The maximum gap near the Fermi level and maximum atomic spin moment shown in the table for 12 point defects in crystals that contain lanthanum are not measured but computed, using r2SCAN as implemented in VASP.

| crystal | crystal structure | defect | max. gap near the Fermi level (eV) | max. spin moment of an atom (μB) |
|---|---|---|---|---|
| LaYH6O6 | P-6 | Li interstitial, cell of 29 atoms | 3.172 | 0.055 |
| LaYP2O8 | I-4m2 | 25% Ge | 5.586 | 0.121 |
| LaYO3 | P-3m1 | Sr-doped, cell of 30 atoms | 4.146 | 0.152 |
| LaCuO2 | R-3m | 25% Cd | 1.470 | 0.174 |
| LaGaSe2O | Pca2_1 | Ge-doped, cell of 40 atoms | 0.975 | 0.179 |
| LaVO4 | I4_1/amd | 25% W | 3.144 | 0.243 |
| La2ScInO6 | P2_1/c | Pb-doped, cell of 40 atoms | 1.922 | 0.267 |
| LaAlO3 | R-3c | 25% Pb | 2.050 | 0.279 |
| Ba2LaTaO6 | R-3 | Ta interstitial, cell of 31 atoms | 2.158 | 0.356 |
| Ba2LaNbO6 | C2/m | La vacancy, cell of 39 atoms | 2.456 | 0.546 |
| LaOF | R-3m | La vacancy, cell of 23 atoms | 4.152 | 0.654 |
| La3NbO7 | Cmcm | Nb vacancy, cell of 43 atoms | 2.343 | 0.723 |

The maximum atomic spin moment ranges from 0.055 μB for the Li interstitial in LaYH6O6 up to 0.723 μB for the Nb vacancy in La3NbO7, so these two crystals mark the smallest and the largest maximum atomic spin moment in the table. In this table, the maximum gap near the Fermi level and the maximum atomic spin moment show no clear relation to each other. Among the crystals in the table, 3 contain yttrium. Their mean maximum atomic spin moment is 0.109 μB, whereas the mean for the others is 0.380 μB. Sr-doped LaYO3 and the La vacancy in LaOF have nearly the same maximum gap near the Fermi level, 4.146 eV and 4.152 eV, yet their maximum atomic spin moment differs clearly, at 0.152 μB and 0.654 μB respectively.